# Calculated outward shift of the neighbours and defect formation energy of selenium vacancies

The table below gives the outward shift of the neighbours and defect formation energy of 11 selenium vacancies. All values come from SevenNet-0 calculations carried out in SevenNet.

| crystal | crystal structure | defect | mean outward shift of neighbours (Å) | defect formation energy (eV) |
|---|---|---|---|---|
| CaSeO4 | I4_1/a | Se vacancy, cell of 23 atoms | −0.4 | 5.6 |
| MgZnSe2 | P3m1 | Se vacancy (next to 3 Mg and 1 Zn), cell of 35 atoms | −0.4 | 4.0 |
| Zn5Se4S | R3m | Se vacancy (site 1 of 4), cell of 29 atoms | −0.1 | 3.5 |
| NaLaSeO | R3m | Se vacancy, cell of 27 atoms | 0.0 | 2.8 |
| ZnCd5Te3Se3 | Cm | Se vacancy (site 2 of 3), cell of 35 atoms | −0.2 | 2.5 |
| SrMgSe2 | R-3m | Se vacancy, −1.5% biaxial strain in the (0001) plane, cell of 27 atoms | 0.2 | 2.3 |
| SrTiSeO2 | P4mm | Se vacancy, cell of 29 atoms | 0.2 | 2.3 |
| InCuSeS | Pmm2 | Se vacancy, cell of 31 atoms | 0.0 | 1.7 |
| Pb3SeS2 | P-3m1 | Se vacancy, cell of 35 atoms | 0.1 | 1.3 |
| In2Se3 | P6_1 | Se vacancy (site 3 of 3), cell of 29 atoms | −0.1 | 0.4 |
| Ge2Se3S | – | Se vacancy (site 3 of 3), sheet, cell of 35 atoms | 0.3 | 0.0 |

The 3 crystals that contain zinc have a mean outward shift of the neighbours of −0.2 Å, the others one of 0.0 Å. The table shows a general tendency for the defect formation energy to drop as the outward shift of the neighbours grows. Compare the Se vacancy in SrMgSe2 with the Se vacancy in In2Se3. The outward shift of the neighbours of the Se vacancy in SrMgSe2 is larger (0.2 Å against −0.1 Å), while its defect formation energy is higher (2.3 eV against 0.4 eV). Throughout, the defects are neutral, and the pure elements serve as the reference for the atoms that are exchanged.